# Beryllium-doped crystals: distance to the site's neighbours, maximum gap near the Fermi level and change in volume per atom

Calculated with PBEsol in the unnamed code: distance to the site's neighbours, maximum gap near the Fermi level and change in volume per atom for 17 beryllium-doped crystals.

```
crystal,crystal structure,defect,mean distance to neighbours (Å),max. gap near the Fermi level (eV),change in volume (%)
ZnTe,wurtzite,"Be-doped, cell of 36 atoms",2.468,1.38,-1.278
GaSb,zinc blende,"Be-doped, cell of 32 atoms",2.447,0.25,-2.060
Al5Ga2Sb2As5,R3m,"Be-doped, cell of 42 atoms",2.350,0.35,-1.548
MgSiP2,I-42d,"Be-doped, cell of 40 atoms",2.262,1.20,-1.980
GaCuSe2,I-42d,"Be-doped, cell of 40 atoms",2.245,0.31,-1.652
MgGeP2,I-42d,"Be-doped, cell of 40 atoms",2.245,1.31,-2.197
AlGa3SbAsP2,Aem2,"Be-doped, cell of 32 atoms",2.240,0.33,-2.154
Mg2CdSeS2,Cmc2_1,"Be-doped, cell of 36 atoms",2.190,2.26,-2.458
GaP,zinc blende,"Be-doped, cell of 32 atoms",2.181,1.43,-1.939
CdS,zinc blende,"Be-doped, cell of 32 atoms",2.151,1.15,-3.436
ZnS,wurtzite,"Be-doped, cell of 36 atoms",2.142,2.28,-1.620
SiC,P6_3mc,"Be-doped, cell of 48 atoms",1.901,1.43,-0.302
MgO2,Pa-3,"Be-doped, cell of 48 atoms",1.900,3.92,-2.164
LiO,P6_3/mmc,"Be-doped, cell of 32 atoms",1.898,1.96,1.714
SiO2,P4_2/mnm,"Be-doped, cell of 48 atoms",1.816,5.46,-0.056
GaN,wurtzite,"Be-doped, cell of 36 atoms",1.812,2.04,-1.856
Ga2O3,C2/m,"Be-doped, cell of 40 atoms",1.687,2.31,-1.720
```

The largest maximum gap near the Fermi level belongs to Be-doped SiO2 (5.46 eV), the smallest maximum gap near the Fermi level to Be-doped GaSb (0.25 eV). Crystals with a larger maximum gap near the Fermi level mostly have a smaller distance to the site's neighbours, with some exceptions. Be-doped ZnTe and Be-doped AlGa3SbAsP2 go against this: Be-doped ZnTe has the larger maximum gap near the Fermi level (1.38 eV against 0.33 eV) but the larger distance to the site's neighbours (2.468 Å against 2.240 Å). Similar maximum gap near the Fermi level, different distance to the site's neighbours: Be-doped ZnS at 2.28 eV and 2.142 Å, Be-doped Ga2O3 at 2.31 eV and 1.687 Å. For the 4 crystals that contain oxygen, mean maximum gap near the Fermi level is 3.41 eV. For all others it is 1.21 eV.